### Crystals that contain nickel: calculated density of states near the Fermi level and Fermi velocity

Using rSCAN as implemented in VASP, we computed the density of states near the Fermi level and Fermi velocity of 8 crystals that contain nickel. The table below summarizes these values. The crystal structures used here had been relaxed beforehand with a different method, PBEsol. The mean atomic mass listed here is fixed by the formula and is therefore not an outcome of the calculations.

| crystal | DOS within 0.2 eV of the Fermi level (states/eV per atom) | mean atomic mass (u) | mean Fermi velocity (×10⁵ m/s) |
|---|---|---|---|
| NiAg2Sn (F-43m) | 0.39 | 98 | 8.589 |
| NiCu2Sn (Heusler) | 0.40 | 76 | 8.001 |
| NiCu2Ag (R-3m) | 0.48 | 73 | 6.115 |
| NiAs (NiAs type) | 0.49 | 67 | 6.061 |
| NbGaNi2 (P4/mmm) | 0.65 | 70 | 4.657 |
| NbZnNi2 (P4/mmm) | 0.53 | 69 | 4.333 |
| Hf2NiRu (P4/mmm) | 0.65 | 129 | 4.299 |
| VNi2Si (Heusler) | 0.72 | 49 | 2.987 |

As a rule, though not without exceptions, a higher density of states near the Fermi level goes along with a lower Fermi velocity in this set. The trend does not hold for NbGaNi2 and NbZnNi2. Although the density of states near the Fermi level of NbGaNi2, 0.65 states/eV per atom, is higher than that of NbZnNi2, 0.53 states/eV per atom, its Fermi velocity is higher, at 4.657 ×10⁵ m/s against 4.333 ×10⁵ m/s.